Minimum direct gap and minimum optical phonon frequency across crystals that contain selenium

I ran 8 crystals that contain selenium through SIESTA at the PBE+D3(BJ) level. The table gives their minimum direct gap and minimum optical phonon frequency.

```
crystal    structure  minimum direct gap (eV)  min. optical phonon at Γ (cm⁻¹)
MgZnSeS         P3m1                    2.170                            64.56
Zn4SeS3         P3m1                    1.854                            44.65
Zn2SeS          P3m1                    1.675                            47.82
Mg3Ag2Se4      P-43m                    0.955                            31.70
HgPbTeSe         R3m                    0.875                            13.29
SiSe2         P6_222                    0.734                           -42.87
MgHgTeSe         R3m                    0.533                            17.28
Ga2TeSe        P-3m1                    0.368                            24.77
```

If you sort by minimum direct gap, the minimum optical phonon frequency mostly rises along with it. A larger minimum direct gap tends to mean a higher minimum optical phonon frequency. Ga2TeSe and HgPbTeSe are a counterexample. With 0.875 eV against 0.368 eV, HgPbTeSe has the larger minimum direct gap. But its minimum optical phonon frequency is lower: 13.29 cm⁻¹, against 24.77 cm⁻¹ for Ga2TeSe.

The minimum optical phonon frequency ranges from -42.87 cm⁻¹ for SiSe2 to 64.56 cm⁻¹ for MgZnSeS. Group the crystals by whether they contain sulfur. The 3 that do have a mean minimum optical phonon frequency of 52.34 cm⁻¹. The others come to 8.83 cm⁻¹.

A minus sign in the phonon table marks an imaginary frequency. Where you see one, the structure is not stable as given.